Point defects in crystals that contain hafnium: density of states near the Fermi level and change in volume per atom

For 20 point defects in crystals that contain hafnium, the density of states near the Fermi level and change in volume per atom were calculated with r2SCAN+rVV10. The calculations were done in the unnamed plane-wave code. The table shows the results.

```
crystal,crystal structure,defect,DOS within 0.4 eV of the Fermi level (states/eV per atom),change in volume (%)
Hf3WSe8,Pmm2,"P-doped, cell of 24 atoms",0.36,-1.53
Hf2Ti5N7,C2/m,14.3% C,0.37,0.93
HfTi2N3,P2/m,"C-doped, cell of 24 atoms",0.38,0.65
Hf5N4,R-3m,"O-doped, cell of 36 atoms",0.40,0.12
Zr2Hf2TiN5,R3m,"Pb-doped, cell of 40 atoms",0.30,2.44
HfTaSeS3,P3m1,"Nb-doped, cell of 24 atoms",0.40,-2.00
ZrHfH4,Imma,"Nb-doped, cell of 24 atoms",0.26,-1.83
ZrHf2Ta3N6,P3m1,"O-doped, cell of 48 atoms",0.29,0.15
Hf2Ti5NbSi8,Pmm2,"Y-doped, cell of 32 atoms",0.52,1.83
HfNi2Si2,I4/mmm,25% Cu,0.41,1.10
Hf4Co7Ge6,Im-3m,"Ni-doped, cell of 34 atoms",0.51,0.42
Y4HfN5,I4/m,"P-doped, cell of 30 atoms",0.14,3.60
Hf3Te2,I4/mmm,6.67% Ti,0.56,-0.78
Hf3Co2Si3,Cmcm,16.7% Ti,0.68,-1.50
HfNbS4,P-3m1,"Ta-doped, cell of 24 atoms",0.33,-0.02
Hf2Te3Se,P3m1,"As-doped, cell of 24 atoms",0.25,0.72
Hf3ZnN,Cmcm,"O-doped, cell of 30 atoms",0.54,-0.15
HfTa4C5,R-3m,20% N,0.27,-0.53
HfTi7N4,Amm2,"S-doped, cell of 24 atoms",0.47,4.23
HfPt3,P6_3/mmc,"Nb-doped, cell of 32 atoms",0.24,-0.26
```

The change in volume per atom ranges from −2.00 % for Nb-doped HfTaSeS3 to 4.23 % for S-doped HfTi7N4. There is no obvious pattern linking the change in volume per atom to the density of states near the Fermi level in these data. The 5 crystals that contain titanium have a mean change in volume per atom of 2.02 %. The other crystals have a mean change in volume per atom of −0.17 %.